### Table of ionisation energy, electron affinity and band gap for films that contain gallium

The table lists ionisation energy, electron affinity and band gap for 13 films that contain gallium, calculated with LDA in CP2K 2026.2. Geometries come from an earlier relaxation with PBE.

```
crystal              crystal structure    film  ionisation energy (eV)  electron affinity (eV)  band gap (eV)
Sc3GaN4(100)                    I4/mmm   9.0 Å                    4.27                     3.4            0.9
GaInSbAs(100)                     Pmm2  10.9 Å                    4.68                     4.3            0.3
Al3Ga2InSb6(100)                    C2  13.3 Å                    4.86                     4.2            0.7
GaAs(110)                  zinc blende  14.2 Å                    4.95                     4.3            0.6
Al2Ga3Sb3As2(11-20)                R3m   6.4 Å                    5.02                     4.8            0.2
Al2Ga2SbAs3(11-20)                 R3m   8.3 Å                    5.10                     4.1            1.0
Al2Ga3Sb5(11-20)                   R3m   4.4 Å                    5.13                     4.0            1.1
Al2GaIn2Sb5(100)                  Imm2   4.5 Å                    5.16                     4.0            1.2
Ga5As2P3(11-20)                    R3m   5.9 Å                    5.37                     5.0            0.4
GaInAsP(100)                    Pmn2_1   4.1 Å                    5.49                     3.8            1.7
Al2GaInN4(11-20)                  P3m1   4.9 Å                    5.55                     4.7            0.9
Al2Ga3P5(100)                    I-4m2   7.8 Å                    5.65                     4.4            1.2
Ga2O3(100)                        C2/m   6.1 Å                    7.50                     5.6            1.9
```

- The largest band gap belongs to Ga2O3(100) (1.9 eV), the smallest band gap to Al2Ga3Sb3As2(11-20) (0.2 eV).
- A larger band gap generally goes with a higher ionisation energy here, though not in every case.
- One exception: the band gap of Sc3GaN4(100) is larger than that of Al2Ga3Sb3As2(11-20), 0.9 eV against 0.2 eV, yet its ionisation energy, 4.27 eV, is lower than 5.02 eV.
- The same holds for Al2Ga2SbAs3(11-20) and Ga5As2P3(11-20), with 1.0 eV and 0.4 eV for band gap, and 5.10 eV and 5.37 eV for ionisation energy. So Al2Ga2SbAs3(11-20) combines the larger band gap with the lower ionisation energy.